I calculated the ionisation energy, mean nearest-neighbour distance and minimum direct gap of 11 films with (001) faces with PBEsol, using GPAW 26.7.0, and collect the results in the table below.

```
crystal        crystal structure                               film  ionisation energy (eV)  mean nearest-neighbour distance (Å)  minimum direct gap (eV)
ZrHfO4(001)                    –              7 Å, O at the surface                    5.86                                2.008                     3.65
TiO2(001)                 rutile                              5.9 Å                    6.86                                1.794                     2.74
Al4SiO8(001)                C2/m                             14.8 Å                    6.61                                1.776                     2.60
HfO2(001)                 rutile                              4.8 Å                    4.76                                1.996                     2.55
AgCl(001)                      –             8 Å, Ag at the surface                    5.37                                2.698                     2.49
Na2S(001)                   Pnma                              4.2 Å                    3.05                                2.627                     1.68
Na3AsS4(001)               I-43m                             14.0 Å                    5.95                                2.434                     1.63
In3Au2I5(001)                  –            12 Å, Au at the surface                    5.48                                2.901                     1.21
SiGe2Br(001)                   –  10 Å, H-capped, Br at the surface                    5.37                                2.338                     0.64
PbS(001)               rock salt                             14.7 Å                    4.26                                2.817                     0.61
SnSe(001)              rock salt                              8.9 Å                    4.07                                2.874                     0.19
```

I observe a general tendency for the minimum direct gap to be smaller in crystals whose mean nearest-neighbour distance is larger, with some exceptions. I find a departure from this tendency in AgCl(001) and SiGe2Br(001). The mean nearest-neighbour distance is 2.698 Å for AgCl(001) and 2.338 Å for SiGe2Br(001), so it is larger for AgCl(001), yet the minimum direct gap of AgCl(001), 2.49 eV, is larger than the 0.64 eV of SiGe2Br(001). The comparison of ZrHfO4(001) with Al4SiO8(001) runs against the tendency too: the mean nearest-neighbour distance is larger for ZrHfO4(001) (2.008 Å) than for Al4SiO8(001) (1.776 Å), but the minimum direct gap of ZrHfO4(001) (3.65 eV) is larger than the 2.60 eV I calculate for Al4SiO8(001).